# Calculated volume per atom, minimum direct gap and formation energy of crystals of three elements

The volume per atom, minimum direct gap and formation energy in this table belong to 12 crystals of three elements and result from calculations with PBEsol in Quantum ESPRESSO. Unlike the other columns, the mean atomic mass comes from the chemical formula, not from a calculation.

| crystal | volume per atom (Å³) | mean atomic mass (u) | minimum direct gap (eV) | formation energy (eV/atom) |
|---|---|---|---|---|
| BaSrF4 (P4/nmm) | 17.60 | 50 | 6.8 | -3.9552 |
| HfWO5 (I4mm) | 19.25 | 63 | 1.5 | -2.6226 |
| ScBiO3 (R3c) | 13.44 | 60 | 3.1 | -2.4256 |
| Mg2GeO4 (spinel) | 10.10 | 26 | 3.2 | -2.4174 |
| AlGaO3 (Pmn2_1) | 14.17 | 29 | 2.5 | -2.3628 |
| Ca4As2O (I4/mmm) | 22.10 | 47 | 1.3 | -1.7673 |
| K3SbO4 (P-43n) | 20.30 | 38 | 2.8 | -1.5734 |
| CsCdCl3 (R-3m) | 29.38 | 70 | 3.1 | -1.5487 |
| Mg3HgTe4 (R3m) | 33.71 | 98 | 0.7 | -0.6398 |
| In2CdSe4 (I-42m) | 27.86 | 94 | 0.7 | -0.5342 |
| B3AsP2 (Pmm2) | 12.22 | 28 | 1.2 | -0.2895 |
| NaLiC2 (Imm2) | 14.97 | 13 | 3.4 | 0.2485 |

In general, a higher mean atomic mass goes with a larger volume per atom in this table. Compare ScBiO3 and K3SbO4: the mean atomic mass is 60 u for ScBiO3 and 38 u for K3SbO4, while the volume per atom is 13.44 Å³ and 20.30 Å³. So ScBiO3 has the higher mean atomic mass but a smaller volume per atom. Mg3HgTe4 has the largest volume per atom in the table, 33.71 Å³, and Mg2GeO4 has the smallest, 10.10 Å³.